## Calculated density, formation energy and mean nearest-neighbour distance in crystals of space group Pmm2

The table lists density, formation energy and mean nearest-neighbour distance for 13 crystals of space group Pmm2. All values were calculated with optB88-vdW in CP2K 2026.2.

| crystal | density (g/cm³) | formation energy (eV/atom) | mean nearest-neighbour distance (Å) |
|---|---|---|---|
| TiTa2MoS8 | 5.49 | -1.2714 | 2.45 |
| TiWMo2S8 | 5.11 | -1.1569 | 2.42 |
| V2WMoS8 | 4.95 | -1.1117 | 2.38 |
| TaW2MoS8 | 6.66 | -1.1109 | 2.44 |
| NbW3S8 | 6.65 | -1.0907 | 2.43 |
| ReMo3S8 | 5.57 | -0.9681 | 2.41 |
| TaNbWMoSe8 | 7.35 | -0.7148 | 2.59 |
| TaNbW2Se8 | 7.91 | -0.6852 | 2.59 |
| TaNbC2 | 10.58 | -0.3001 | 2.27 |
| TaW2MoTe8 | 8.34 | -0.1595 | 2.78 |
| ZrVMo2Si4 | 5.90 | -0.1565 | 2.55 |
| NbW3Te8 | 8.34 | -0.1485 | 2.78 |
| ReMo3Te8 | 7.62 | -0.0547 | 2.75 |

Of the crystals in the table, TaNbC2 has the highest density, at 10.58 g/cm³. The lowest density belongs to V2WMoS8, at 4.95 g/cm³. Where the formation energy is higher, the density is usually higher too. One exception is ReMo3Te8. Its formation energy of -0.0547 eV/atom exceeds the -0.3001 eV/atom of TaNbC2. Its density, 7.62 g/cm³, is nevertheless lower than the 10.58 g/cm³ of TaNbC2.